Given below are change in volume per atom and distance to the site's neighbours of 13 point defects in crystals that contain molybdenum, as calculated with rev-vdW-DF2 using VASP.

```
crystal      crystal structure                                                             defect  change in volume (%)  mean distance to neighbours (Å)
MoO3                    P2_1/m                                          V-doped, cell of 32 atoms                 -0.70                           1.7965
TaReMo2S8                 Pmm2                                          N-doped, cell of 24 atoms                 -0.65                           2.0092
MoSeS                    P-6m2  P-doped, +2% biaxial strain in the (0001) plane, cell of 24 atoms                 -1.52                           2.4014
Mo4Te5Se3                   Pm                                                              20% P                 -6.17                           2.4177
W2Mo2SeS7                 P3m1                                                            14.3% P                 -0.81                           2.4371
Mo2TeSeS2                 P3m1                                          P-doped, cell of 24 atoms                 -2.15                           2.4544
NbMo3Te3Se5               P3m1                                                             20% As                 -1.06                           2.5533
Mo4Te5S3                  P3m1                                         Se-doped, cell of 36 atoms                 -0.77                           2.5535
Mo4Se5S3                  P3m1                                         Sc-doped, cell of 36 atoms                  1.34                           2.5879
WMoSe4                   P-6m2                                         In-doped, cell of 24 atoms                  3.15                           2.6833
ZrMoTe4                  P-6m2                                                             25% Br                 -1.98                           2.7036
Mo4Te7Se                  P3m1                                         Sb-doped, cell of 36 atoms                 -0.98                           2.7408
W2Mo2Te3S5                P3m1                                         Bi-doped, cell of 36 atoms                  0.07                           2.9277
```

The largest distance to the site's neighbours is found for Bi-doped W2Mo2Te3S5 (2.9277 Å), the smallest for V-doped MoO3 (1.7965 Å). In this table, the distance to the site's neighbours does not follow the change in volume per atom in any clear way. The mean distance to the site's neighbours is 2.6216 Å for the 7 crystals that contain tellurium and 2.3192 Å for all others.